The table lists gap between filled and empty levels and maximum atomic spin moment for 8 germanium vacancies, all calculated with r2SCAN in GPAW 26.7.0.

| crystal | crystal structure | defect | gap between filled and empty levels (eV) | max. spin moment of an atom (μB) |
|---|---|---|---|---|
| ZnGeN2 | R-3m | Ge vacancy, cell of 27 atoms | 0.000 | 0.2 |
| GeO2 | P4_2/mnm | Ge vacancy, cell of 23 atoms | 0.000 | 0.4 |
| SiGeO4 | P2_1/c | Ge vacancy, cell of 35 atoms | 0.000 | 0.4 |
| Ge3SnO8 | P2 | Ge vacancy (site 1 of 3), cell of 23 atoms | 0.774 | 0.5 |
| GeSnO4 | Pnc2 | Ge vacancy, cell of 23 atoms | 0.675 | 0.5 |
| SiGe2SnO8 | P2 | Ge vacancy (site 2 of 2), cell of 23 atoms | 0.260 | 0.5 |
| ZrHfGe2O8 | I-4 | Ge vacancy (site 2 of 2), cell of 23 atoms | 1.200 | 0.5 |
| HfGe2SnO8 | I-4 | Ge vacancy (site 1 of 2), cell of 23 atoms | 1.364 | 0.5 |

Among the 4 crystals that contain tin, the mean gap between filled and empty levels comes to 0.768 eV, while the others have a mean of 0.300 eV. There is a general tendency for a larger gap between filled and empty levels to come with a larger maximum atomic spin moment.